Let us work through a set of 9 crystals that contain lead. Their bulk modulus, minimum optical phonon frequency, shear modulus and maximum zone-centre phonon frequency without LO shift were calculated with UPET at the PET-OMat-S level and are listed below.

```
crystal     structure  bulk modulus (GPa)  min. optical phonon at Γ (cm⁻¹)  shear modulus (GPa)  max. phonon at Γ, no LO shift (cm⁻¹)
ZrCu2PbTe4         Pm               49.18                            38.34                   20                                183.07
Pb7Se3S4          R3m               47.76                            19.56                   25                                217.38
BaPb2S3         P-3m1               47.02                            30.68                   26                                230.20
Zn2Pb2As3P         C2               48.94                            48.37                   25                                303.89
Si2Ge3Pb         P3m1               52.32                            36.40                   29                                366.37
Ag3PbP7        P2_1/m               41.77                            35.33                   24                                446.82
Si3Ge4Pb         P3m1               56.56                            33.47                   29                                447.20
GePb2C             Cm               39.53                            24.40                   11                                506.13
GaPb2SbO6      P4/mmm              143.20                           -63.40                   79                                679.70
```

Reading down the shear modulus column, GaPb2SbO6 has the highest value at 79 GPa, and GePb2C has the lowest at 11 GPa. Now compare bulk modulus with shear modulus. On the whole, the crystals with a higher bulk modulus are also the ones whose shear modulus is higher. An exception appears with ZrCu2PbTe4 and BaPb2S3. Although ZrCu2PbTe4 has the higher bulk modulus (49.18 GPa against 47.02 GPa), its shear modulus of 20 GPa is lower than the 26 GPa of BaPb2S3. Look at the signs in the phonon table. Any negative entry is how an imaginary frequency is written, and an imaginary frequency tells us the structure is not stable in this form.